The table below lists the volume per atom and maximum zone-centre phonon frequency without LO shift of 10 crystals of space group Pm-3m, as calculated with SevenNet-0 in SevenNet.

| crystal | volume per atom (Å³) | max. phonon at Γ, no LO shift (cm⁻¹) |
|---|---|---|
| Ca3SnS | 29.7 | 362.0 |
| Ca3AsN | 21.6 | 313.8 |
| Ca3SnO | 22.7 | 236.4 |
| Sr3InO | 28.3 | 250.6 |
| Ca3InO | 23.1 | 226.7 |
| Ba3InO | 34.1 | 179.2 |
| SrSn3Te4 | 35.3 | 121.1 |
| Mg3CdO4 | 11.0 | 523.2 |
| Mg3ZnO4 | 9.8 | 467.4 |
| Ca3PbF8 | 14.9 | 371.9 |

- In this set, the maximum zone-centre phonon frequency without LO shift is highest for Mg3CdO4 and lowest for SrSn3Te4, with values of 523.2 cm⁻¹ and 121.1 cm⁻¹.
- As a rule, the crystals with the larger volume per atom are those with the lower maximum zone-centre phonon frequency without LO shift.
- This does not hold for Ca3SnS and Ca3SnO. The volume per atom of Ca3SnS is larger (29.7 Å³ against 22.7 Å³), but its maximum zone-centre phonon frequency without LO shift is higher (362.0 cm⁻¹ against 236.4 cm⁻¹).
- For the 3 crystals that contain indium, the mean maximum zone-centre phonon frequency without LO shift is 218.8 cm⁻¹. For the remaining crystals it is 342.3 cm⁻¹.
- Along Ca3InO 226.7 cm⁻¹, Sr3InO 250.6 cm⁻¹, Ba3InO 179.2 cm⁻¹, where only one element moves down its group, the maximum zone-centre phonon frequency without LO shift does not follow a single direction.